For 11 crystals of space group Im-3m that contain cobalt, the volume per atom and net spin moment per atom outside the frozen 4f shells were calculated with PBE using VASP, and the results are collected in the table below.

| crystal | volume per atom (Å³) | net moment per atom, without frozen 4f (μB) |
|---|---|---|
| Nd6Mg4Co12Pd | 17.8 | 0.45 |
| Dy3Ga2Co6 | 15.8 | 0.41 |
| Pr4Ga12Co | 20.1 | 0.00 |
| Sm3Zn2Co6 | 16.5 | 0.48 |
| Tb4Ga12Co | 18.7 | 0.00 |
| Tb3Co6Ge2 | 15.6 | 0.36 |
| Pr3Cd2Co6 | 18.4 | 0.45 |
| Dy3Co6Si2 | 15.0 | 0.37 |
| Tm3Co6Hg2 | 17.2 | 0.56 |
| Er3Al2Co6 | 15.7 | 0.39 |
| Tm4Al6Ga6Co | 18.2 | 0.00 |

There is no evident relation in this table between the net spin moment per atom outside the frozen 4f shells of a crystal and its volume per atom. Averaged over the 4 crystals that contain gallium, the volume per atom is 18.2 Å³. For the others, the mean is 16.6 Å³. Of the crystals in the table, Pr4Ga12Co has the largest volume per atom (20.1 Å³) and Dy3Co6Si2 the smallest (15.0 Å³).